### Calculated values of minimum optical phonon frequency, formation energy and maximum zone-centre phonon frequency without LO shift across crystals with the half-Heusler structure

For 9 crystals with the half-Heusler structure, we report the minimum optical phonon frequency, formation energy and maximum zone-centre phonon frequency without LO shift as obtained from calculations with LDA, run in GPAW.

| crystal | min. optical phonon at Γ (cm⁻¹) | formation energy (eV/atom) | max. phonon at Γ, no LO shift (cm⁻¹) |
|---|---|---|---|
| NiRuSi | 229.3 | 0.03 | 295.5 |
| HfNiGe | 204.6 | -0.84 | 255.5 |
| CaLiBi | 176.2 | -0.77 | 245.9 |
| TiRhSb | 212.0 | -0.86 | 238.9 |
| MgCuSn | 170.2 | -0.23 | 237.9 |
| LiAgTe | 129.9 | -0.55 | 219.9 |
| CsKO | 130.8 | -1.21 | 192.8 |
| YPtBi | 120.2 | -1.10 | 169.0 |
| LuPtBi | 123.5 | -1.01 | 134.0 |

The formation energy is highest for NiRuSi, with 0.03 eV/atom, and lowest for CsKO, with -1.21 eV/atom. Across the table, crystals with a higher formation energy tend to have a higher maximum zone-centre phonon frequency without LO shift as well, although the trend is not strict. An example that runs the other way is MgCuSn, whose formation energy of -0.23 eV/atom is higher than the -0.84 eV/atom of HfNiGe, while its maximum zone-centre phonon frequency without LO shift, 237.9 cm⁻¹, is lower than the 255.5 cm⁻¹ found for HfNiGe. The crystals LiAgTe and TiRhSb likewise depart from the tendency. Although LiAgTe has the higher formation energy of the two, -0.55 eV/atom against -0.86 eV/atom for TiRhSb, it shows the lower maximum zone-centre phonon frequency without LO shift, 219.9 cm⁻¹ against 238.9 cm⁻¹. For the 3 crystals that contain bismuth, the mean formation energy comes to -0.96 eV/atom, against -0.61 eV/atom for the other entries.